Electron mean free path at 300 K and phonon-limited resistivity at 300 K of selected crystals of space group P2_1/m

The table below lists electron mean free path at 300 K and phonon-limited resistivity at 300 K for 6 crystals of space group P2_1/m, calculated with PBEsol in the unnamed plane-wave code. The average atomic mass column is taken from the chemical formula, not computed.

```
crystal	mean atomic mass (u)	electron mean free path at 300 K (nm)	resistivity from phonons at 300 K (μΩ cm)
Al2Ni	37.6	7.03	20.4
AuSn	157.8	7.92	12.0
TiMo	71.9	3.40	25.2
NbMo	94.4	13.58	5.2
Al2Cu	39.2	15.16	6.3
WMo	139.9	14.73	5.3
```

There is an inverse tendency between phonon-limited resistivity at 300 K and electron mean free path at 300 K. Where the phonon-limited resistivity at 300 K is higher, the electron mean free path at 300 K is mostly shorter. Compare Al2Cu with NbMo: phonon-limited resistivity at 300 K 6.3 μΩ cm against 5.2 μΩ cm, so Al2Cu has the higher phonon-limited resistivity at 300 K. Its electron mean free path at 300 K, 15.16 nm, is still longer than the 13.58 nm of NbMo. Of all entries, Al2Cu has the longest electron mean free path at 300 K, at 15.16 nm. TiMo has the shortest, at 3.40 nm.